Table of density, lattice parameter b and volume per atom for crystals of space group P2/m that contain tin

Below are the density, lattice parameter b and volume per atom of 9 crystals of space group P2/m that contain tin. They were calculated with SevenNet-l3i5. The program was SevenNet. Unlike the other columns, the mean atomic mass does not come from the calculations. It is read off the formula.

| crystal | density (g/cm³) | b (Å) | mean atomic mass (u) | volume per atom (Å³) |
|---|---|---|---|---|
| Ge5Sn | 5.223 | 4.161 | 80.3 | 25.5 |
| AlGaSnO5 | 5.243 | 3.102 | 36.9 | 11.7 |
| Zr2GeSnO8 | 5.656 | 3.190 | 41.8 | 12.3 |
| SiSn3O8 | 6.233 | 3.120 | 42.7 | 11.4 |
| HfGeSn2O8 | 7.148 | 3.169 | 51.4 | 11.9 |
| Ni2CuAgSn4 | 8.152 | 4.130 | 95.5 | 19.4 |
| Ni2CuAuSn4 | 9.146 | 4.130 | 106.6 | 19.4 |
| InAu2PdSn4 | 9.250 | 4.347 | 136.3 | 24.5 |
| CoCuAu2Sn4 | 9.951 | 4.217 | 123.9 | 20.7 |

Where the lattice parameter b is larger, the volume per atom is usually larger too. SiSn3O8 and AlGaSnO5 go against this tendency. The lattice parameter b of SiSn3O8 is larger, at 3.120 Å against 3.102 Å. Yet its volume per atom is smaller, at 11.4 Å³ against 11.7 Å³. The lattice parameter b is almost equal for Ge5Sn (4.161 Å) and Ni2CuAgSn4 (4.130 Å). The volume per atom is not. It is 25.5 Å³ for Ge5Sn and 19.4 Å³ for Ni2CuAgSn4.